We ran r2SCAN+D3(BJ)-ATM calculations in the unnamed code for 16 crystals of space group P-4m2, and the table shows the resulting density, minimum direct gap and lattice parameter a. No calculation was needed for the mean atomic mass, because it is set by the formula of each crystal.

```
crystal     density (g/cm³)  minimum direct gap (eV)  a (Å)  mean atomic mass (u)
HgZnTe2                6.89                     0.52  4.447                   130
InCuTe2                6.01                     0.36  4.395                   108
ZnCdTe2                5.74                     1.40  4.439                   108
Zn3CdTe4               5.72                     1.60  4.369                   102
Mg3CdTe4               4.29                     2.51  4.572                    87
In2AsP                 5.20                     0.59  4.233                    84
CuInS2                 4.80                     0.36  3.918                    61
Zn2SeS                 4.81                     2.21  3.894                    60
LuNbO4                 8.26                     2.36  3.541                    55
ZnCdO2                 6.33                     0.37  3.354                    52
LaNbO4                 6.54                     2.42  3.613                    49
YNbO4                  5.98                     2.52  3.564                    41
Mg2SeS                 2.75                     3.52  4.089                    40
Al2Ga3InN6             5.51                     1.92  3.197                    38
ScNbO4                 5.33                     2.60  3.486                    34
B2AsN                  4.84                     0.16  2.981                    28
```

As a rule of thumb for this set, the higher the mean atomic mass, the larger the lattice parameter a, with some exceptions. The trend does not hold for LuNbO4 and Mg2SeS. LuNbO4 has a higher mean atomic mass than Mg2SeS (55 u and 40 u). Its lattice parameter a of 3.541 Å is still smaller than the 4.089 Å of Mg2SeS. InCuTe2 and Mg3CdTe4 also go against the tendency: InCuTe2 has the higher mean atomic mass of the two (108 u against 87 u), yet its lattice parameter a is smaller (4.395 Å against 4.572 Å). Of all entries, B2AsN has the smallest lattice parameter a and Mg3CdTe4 the largest, at 2.981 Å and 4.572 Å respectively.